For 7 crystals that contain nitrogen, the elastic constant C12, transverse speed of sound, volume per atom and longitudinal speed of sound were calculated with LDA, using VASP. The results are given in the table below.

```
crystal       structure  C12 (GPa)  transverse speed of sound (km/s)  volume per atom (Å³)  longitudinal speed of sound (km/s)
LiZnN      half-Heusler      52.68                             4.420                   9.2                                7.28
LiCdN      half-Heusler      55.61                             2.297                  12.1                                4.98
YIn3N4            Pm-3m     117.52                             3.722                  12.8                                6.45
Y2Al3GaN6          P3m1     147.79                             4.535                  10.3                                8.18
AlN           rock salt     173.35                             7.556                   8.1                               11.92
AlBN2               R3m     179.40                             6.609                   8.0                               11.66
Ta2WN3              R32     225.41                             3.794                  10.3                                6.65
```

The longitudinal speed of sound broadly runs against the volume per atom: where the volume per atom is larger, the longitudinal speed of sound is mostly lower. One exception concerns YIn3N4 and LiCdN. The volume per atom is larger for YIn3N4 (12.8 Å³) than for LiCdN (12.1 Å³), while the longitudinal speed of sound of YIn3N4, at 6.45 km/s, is higher than that of LiCdN, at 4.98 km/s.

Of all crystals listed, YIn3N4 has the largest volume per atom (12.8 Å³), while AlBN2 has the smallest (8.0 Å³). For the 3 crystals that contain aluminium, the volume per atom averages 8.8 Å³. The other crystals average 11.1 Å³. Volumes calculated with LDA are as a rule slightly smaller than measured ones, so the densities come out slightly too high.